VASP was used with PBE to calculate band gap, electron affinity and ionisation energy. The calculations cover 7 sheets that contain tungsten. The table below gives the results. The calculations start from structures that had already been relaxed with LDA.

```
crystal    band gap (eV)  electron affinity (eV)  ionisation energy (eV)
WMoSe4             1.586                     3.6                    5.18
WMoSe3S            1.694                     3.6                    5.29
W2SeS3             1.948                     3.5                    5.47
W3MoSe2S6          1.834                     3.7                    5.53
WMoSeS3            1.795                     3.8                    5.59
WMo3Se2S6          1.812                     3.8                    5.64
WMoS4              1.870                     3.9                    5.77
```

Crystals with a higher ionisation energy mostly have a larger electron affinity as well. W2SeS3 and WMoSe4 are an example of an exception. Although the ionisation energy of W2SeS3 is higher, at 5.47 eV against 5.18 eV, its electron affinity is smaller, at 3.5 eV against 3.6 eV. Of all crystals in the table, WMoS4 has the largest electron affinity, with 3.9 eV. W2SeS3 has the smallest, with 3.5 eV.